This file holds formation energies for 13 crystals that contain oxygen. The values come from RPA@r2SCAN calculations run in VASP. The crystal structures were relaxed with r2SCAN before these calculations. The column for mean atomic mass is taken from the formula. No calculation was needed for it.

| crystal | mean atomic mass (u) | formation energy (eV/atom) |
|---|---|---|
| Y2O3 (R-3c) | 45.16 | -3.873 |
| La2ScAlO6 (R-3) | 44.58 | -3.706 |
| La2AlInO6 (R-3) | 51.56 | -3.161 |
| Ta2O5 (Cmmm) | 63.13 | -2.967 |
| SrVO3 (cubic perovskite) | 37.31 | -2.948 |
| SrMgO2 (Cmcm) | 35.98 | -2.931 |
| K2TaNbO6 (Cm) | 44.80 | -2.786 |
| MgZnO2 (P-4m2) | 30.42 | -2.326 |
| CaZnO2 (P-4m2) | 34.36 | -2.306 |
| Hf2O (CdI2 type) | 124.33 | -1.814 |
| MnCuO2 (I4_122) | 37.62 | -1.249 |
| RuO2 (rutile) | 44.36 | -1.042 |
| Pt2SeO (P4/mmm) | 121.28 | 0.405 |

Among these crystals, the formation energy of Pt2SeO is highest, at 0.405 eV/atom. The formation energy of Y2O3 is lowest, at -3.873 eV/atom. The mean atomic mass does not follow the formation energy in any clear way in these data.